### Effective electron mass and band gap for a set of crystals that contain strontium

The table below lists the effective electron mass and band gap of 12 crystals that contain strontium, calculated with AM05 in VASP. The calculations were performed on crystal structures that had first been relaxed with PBEsol. The mean atomic mass listed in the table is not a result of the calculations but follows directly from the chemical formula.

| crystal | electron mass (mₑ) | mean atomic mass (u) | band gap (eV) |
|---|---|---|---|
| SrHfS3 (P4mm) | 0.24 | 72 | 0.601 |
| BaSrHf2O6 (P4/mmm) | 0.46 | 68 | 3.591 |
| BaSrHf2O6 (Cmmm) | 0.47 | 68 | 3.531 |
| Sr2NbSbO6 (I4/m) | 0.47 | 49 | 1.180 |
| Sr2ZrHfO6 (P4/mmm) | 0.49 | 54 | 3.434 |
| BaSrZr2O6 (Amm2) | 0.53 | 50 | 3.249 |
| BaSrTi2O6 (P4mm) | 0.57 | 42 | 1.795 |
| Sr2NbBiO6 (I4/m) | 0.57 | 57 | 2.141 |
| SrZrO3 (P6_3/mmc) | 0.65 | 45 | 3.366 |
| Sr3Zr2TiO9 (Cmmm) | 0.65 | 42 | 2.510 |
| Sr2LaNbO6 (I4/m) | 0.86 | 50 | 3.133 |
| Sr2NbAlO6 (I4/m) | 0.87 | 39 | 3.098 |

Among these crystals, the effective electron mass is largest for Sr2NbAlO6 (0.87 mₑ) and smallest for SrHfS3 (0.24 mₑ). A tendency can be observed for the effective electron mass to be smaller in crystals whose mean atomic mass is higher, though not without exceptions. Compared with Sr2NbSbO6, Sr2NbBiO6 has the higher mean atomic mass (57 u against 49 u) and nevertheless the larger effective electron mass (0.57 mₑ against 0.47 mₑ), contrary to the tendency. The 4 crystals that contain hafnium have a mean effective electron mass of 0.41 mₑ, against 0.65 mₑ for the remaining crystals.